Point defects in crystals that contain phosphorus: gap between filled and empty levels and distance to the site's neighbours

The table lists gap between filled and empty levels and distance to the site's neighbours for 6 point defects in crystals that contain phosphorus. All values were calculated with LDA in CP2K 2026.2.

```
crystal    crystal structure                      defect  gap between filled and empty levels (eV)  mean distance to neighbours (Å)
ZnSiAsP                   Cc  Ge-doped, cell of 32 atoms                                     1.066                            2.354
CdSiP2                 I-42d                      10% Zn                                     1.250                            2.376
Na4HgP2                 R-3m  As-doped, cell of 28 atoms                                     0.772                            2.464
AlPS4                  P-42c  Sn-doped, cell of 24 atoms                                     0.000                            2.564
In2AsP                  P3m1  Ge-doped, cell of 36 atoms                                     0.000                            2.573
AlIn2SbP2               Imm2  Sn-doped, cell of 30 atoms                                     0.000                            2.645
```

Distance to the site's neighbours and gap between filled and empty levels tend to move in opposite directions. A larger distance to the site's neighbours usually comes with a smaller gap between filled and empty levels. Against the trend, CdSiP2 with 10% Zn has a larger distance to the site's neighbours than Ge-doped ZnSiAsP, 2.376 Å against 2.354 Å, and a gap between filled and empty levels that is larger, 1.250 eV against 1.066 eV.